**Results for films that contain indium: band gap, ionisation energy and electron affinity**

For each of 11 films that contain indium, the band gap, ionisation energy and electron affinity were calculated with r2SCAN using VASP and are given in the table below. The geometries used here come from an earlier relaxation with PBEsol.

| crystal | crystal structure | film | band gap (eV) | ionisation energy (eV) | electron affinity (eV) |
|---|---|---|---|---|---|
| TiInF4(110) | P-43m | 7.2 Å | 0.77 | 3.69 | 2.916 |
| Al2GaInSb4(010) | Cm | 11.0 Å | 0.75 | 4.89 | 4.148 |
| Ga4InSbAs4(11-20) | R3m | 6.2 Å | 0.41 | 5.09 | 4.680 |
| GaIn4As5(11-20) | R3m | 6.4 Å | 0.62 | 5.14 | 4.520 |
| InAlSb2(11-20) | R3m | 4.5 Å | 1.50 | 5.17 | 3.669 |
| Ga2In2SbAs3(11-20) | R3m | 4.2 Å | 1.66 | 5.29 | 3.632 |
| AlGaInAs3(11-20) | P3m1 | 8.2 Å | 1.38 | 5.35 | 3.964 |
| Al3In2As5(11-20) | R3m | 8.3 Å | 1.41 | 5.44 | 4.030 |
| InN(11-20) | wurtzite | 7.1 Å | 0.75 | 5.53 | 4.774 |
| Al2In3P5(100) | I-4m2 | 4.0 Å | 1.99 | 5.63 | 3.646 |
| InAlN2(010) | Pna2_1 | 10.0 Å | 1.68 | 5.73 | 4.050 |

The band gap ranges from 0.41 eV for Ga4InSbAs4(11-20) to 1.99 eV for Al2In3P5(100). Crystals with a larger electron affinity mostly have a smaller band gap.

The tendency does not hold for InAlN2(010) and TiInF4(110). Although InAlN2(010) has the larger electron affinity, 4.050 eV against 2.916 eV, its band gap of 1.68 eV is larger than the 0.77 eV of TiInF4(110). For the 6 crystals that contain aluminium, the mean band gap is 1.45 eV, compared with 0.84 eV for the others.